None of the numbers below were measured. The formation energy and maximum zone-centre phonon frequency without LO shift of these 9 crystals of space group Imm2 that contain sulfur were calculated with PET-OMat-S in UPET. One property here is not a result of the calculations at all: the mean atomic mass follows from the formula alone.

<table>
<tr><th>crystal</th><th>formation energy (eV/atom)</th><th>max. phonon at Γ, no LO shift (cm⁻¹)</th><th>mean atomic mass (u)</th></tr>
<tr><td>MnZnCdS3</td><td>−0.6680</td><td>301.8</td><td>55</td></tr>
<tr><td>Cu2GeTeS2</td><td>−0.2443</td><td>344.8</td><td>65</td></tr>
<tr><td>Mg3TeSeS</td><td>−1.1534</td><td>322.3</td><td>52</td></tr>
<tr><td>In2Sb2Te4SeS</td><td>−0.1255</td><td>176.0</td><td>109</td></tr>
<tr><td>Sc2GeTe2S2</td><td>−1.0110</td><td>288.1</td><td>69</td></tr>
<tr><td>Mg2Sn3SeS4</td><td>−0.7420</td><td>280.6</td><td>61</td></tr>
<tr><td>Hg5TeSe3S</td><td>−0.1636</td><td>206.8</td><td>140</td></tr>
<tr><td>ZnHg2SeS2</td><td>−0.3437</td><td>284.8</td><td>102</td></tr>
<tr><td>Cd2HgSeS2</td><td>−0.4738</td><td>262.1</td><td>95</td></tr>
</table>

A higher maximum zone-centre phonon frequency without LO shift mostly comes with a lower mean atomic mass. Not every crystal fits. Cu2GeTeS2 has a maximum zone-centre phonon frequency without LO shift of 344.8 cm⁻¹ and MnZnCdS3 one of 301.8 cm⁻¹, so the maximum zone-centre phonon frequency without LO shift of Cu2GeTeS2 is higher. Yet the mean atomic mass of Cu2GeTeS2 is higher: 65 u against 55 u. On average, the maximum zone-centre phonon frequency without LO shift is 255.4 cm⁻¹ for the 6 crystals that contain selenium and 311.6 cm⁻¹ for the others.